**Defect formation energy and maximum gap near the Fermi level of silicon vacancies**

We calculated the defect formation energy and maximum gap near the Fermi level of 7 silicon vacancies with PBEsol in VASP 6.6.1. The results are collected in the table below.

```json
[
  {"crystal": "Si3GeO8", "crystal structure": "C2", "defect": "Si vacancy (site 2 of 2), cell of 23 atoms", "defect formation energy (eV)": 15.4, "max. gap near the Fermi level (eV)": 2.7},
  {"crystal": "Si2CO6", "crystal structure": "C2", "defect": "Si vacancy, cell of 35 atoms", "defect formation energy (eV)": 14.8, "max. gap near the Fermi level (eV)": 4.9},
  {"crystal": "HfTiSi2O8", "crystal structure": "P3", "defect": "Si vacancy (site 2 of 2), cell of 35 atoms", "defect formation energy (eV)": 13.5, "max. gap near the Fermi level (eV)": 2.3},
  {"crystal": "ZnSiN2", "crystal structure": "R-3m", "defect": "Si vacancy, cell of 27 atoms", "defect formation energy (eV)": 7.6, "max. gap near the Fermi level (eV)": 2.8},
  {"crystal": "SiC", "crystal structure": "wurtzite", "defect": "Si vacancy, cell of 35 atoms", "defect formation energy (eV)": 7.4, "max. gap near the Fermi level (eV)": 1.6},
  {"crystal": "HfPtSi", "crystal structure": "half-Heusler", "defect": "Si vacancy, cell of 23 atoms", "defect formation energy (eV)": 3.9, "max. gap near the Fermi level (eV)": 0.6},
  {"crystal": "Si7Ge", "crystal structure": "P3m1", "defect": "Si vacancy (site 3 of 7), cell of 31 atoms", "defect formation energy (eV)": 2.5, "max. gap near the Fermi level (eV)": 0.4}
]
```

The Si vacancy in Si3GeO8 has the highest defect formation energy, 15.4 eV. The Si vacancy in Si7Ge has the lowest, 2.5 eV. The maximum gap near the Fermi level and the defect formation energy tend to rise together: a larger maximum gap near the Fermi level usually goes with a higher defect formation energy. The Si vacancy in Si2CO6 and the Si vacancy in Si3GeO8 do not follow this tendency. The Si vacancy in Si2CO6 has the larger maximum gap near the Fermi level (4.9 eV against 2.7 eV), but its defect formation energy is lower (14.8 eV against 15.4 eV). For the 3 crystals that contain oxygen, the mean defect formation energy is 14.6 eV, compared with 5.3 eV for the others.

All defects here carry no charge. Their energies refer to atoms exchanged with the pure elements.